The table lists the change in volume per atom, substitution energy and maximum gap near the Fermi level of 9 arsenic-doped crystals, as calculated with PBE+D3(BJ) in GPAW 26.7.0.

```
crystal	crystal structure	defect	change in volume (%)	substitution energy (eV)	max. gap near the Fermi level (eV)
Mo2TeS3	P3m1	As-doped, cell of 24 atoms	-1.8	0.413	0.2
WMoS4	R3m	As-doped, +1% biaxial strain in the (0001) plane, cell of 24 atoms	-1.7	2.039	0.2
WMoSe3S	P3m1	As-doped, −2% biaxial strain in the (0001) plane, cell of 24 atoms	-1.3	1.518	0.6
ZrHfS4	P-3m1	As-doped, +1.5% biaxial strain in the (0001) plane, cell of 24 atoms	-0.8	2.857	0.2
W3MoSe3S5	P3m1	As-doped, cell of 36 atoms	-0.7	1.468	0.4
GaS	R-3m	As-doped, +2.4% biaxial strain in the (0001) plane, cell of 64 atoms	-0.6	1.752	0.7
MoS2	P6_3/mmc	As-doped, cell of 24 atoms	-0.5	1.964	0.5
Mo2SeS3	P3m1	As-doped, cell of 24 atoms	-0.4	1.854	0.5
Ga3InS4	P3m1	As-doped, cell of 32 atoms	0.2	2.309	0.9
```

As a general tendency, the change in volume per atom is larger where the maximum gap near the Fermi level is larger. An exception is found in As-doped WMoSe3S and As-doped W3MoSe3S5: although the maximum gap near the Fermi level of As-doped WMoSe3S is larger (0.6 eV against 0.4 eV), its change in volume per atom is smaller than that of As-doped W3MoSe3S5 (-1.3 % against -0.7 %). The defect energies are for neutral defects, with atoms exchanged with the pure elements.